Crystals of three elements: densities of states near the Fermi level

We start from a table of 8 crystals of three elements. The columns give the densities of states near the Fermi level, which were obtained from TPSS calculations run in VASP 6.6.1. The structures used here were relaxed beforehand with PBEsol. Unlike the other columns, the mean atomic mass was not calculated with the method above but worked out from the formula.

```
crystal	structure	DOS within 0.2 eV of the Fermi level (states/eV per atom)	mean atomic mass (u)
AlIr2Si2	P-3m1	0.21	94
VRuO4	Cmmm	0.55	36
TaWN2	P4/mmm	0.48	98
TiBiO3	cubic perovskite	0.45	61
In2Cu3Ag3	Pmm2	0.30	93
TiWO4	Cmmm	0.59	49
Cd3Cu3P4	P-43m	0.50	65
Pt2SiGe	Pmn2_1	0.24	123
```

The highest density of states near the Fermi level in the table belongs to TiWO4 (0.59 states/eV per atom). The lowest belongs to AlIr2Si2 (0.21 states/eV per atom). Now compare mean atomic mass with density of states near the Fermi level. On the whole, the crystals with a higher mean atomic mass are the ones whose density of states near the Fermi level is lower. A departure from this is found for TaWN2 and In2Cu3Ag3. Although the mean atomic mass of TaWN2 is higher (98 u versus 93 u), its density of states near the Fermi level is higher (0.48 states/eV per atom versus 0.30 states/eV per atom). If we pick out the 3 crystals that contain oxygen, their mean density of states near the Fermi level is 0.53 states/eV per atom, compared with 0.35 states/eV per atom for the remaining ones.